The defect formation energy and density of states near the Fermi level of 7 point defects in crystals that contain silicon were calculated with LDA in VASP, and the results are collected in the following table.

| crystal | crystal structure | defect | defect formation energy (eV) | DOS within 0.4 eV of the Fermi level (states/eV per atom) |
|---|---|---|---|---|
| LaNiSi | I4_1md | Si vacancy, cell of 29 atoms | 2.61 | 0.81 |
| CdSiP2 | P3m1 | Cd-on-P antisite (next to 1 Cd and 3 Si), cell of 36 atoms | 1.07 | 0.29 |
| CoNi3Si8 | P4/mmm | Ni vacancy (site 1 of 2), cell of 47 atoms | 2.58 | 0.23 |
| Si4Ge2SnC3 | R3m | Ge-on-Si antisite (site 2 of 4), cell of 30 atoms | 0.26 | 0.13 |
| Si4GeSn3 | P-43m | Ge vacancy, cell of 31 atoms | 1.95 | 0.22 |
| Mo3Si | Pm-3n | N interstitial, cell of 33 atoms | 1.71 | 0.49 |
| Hf3Ni2Si3 | Cmcm | Hf vacancy (16-fold site), cell of 47 atoms | 4.13 | 0.53 |

There is a general tendency for the defect formation energy to be higher in crystals whose density of states near the Fermi level is higher, even if not every pair follows it. The Cd-on-P antisite in CdSiP2 and the Ge vacancy in Si4GeSn3 go against this tendency. The Cd-on-P antisite in CdSiP2 has the higher density of states near the Fermi level (0.29 states/eV per atom against 0.22 states/eV per atom), yet its defect formation energy is lower: 1.07 eV against 1.95 eV. The defect energies are for neutral defects, with atoms exchanged with the pure elements.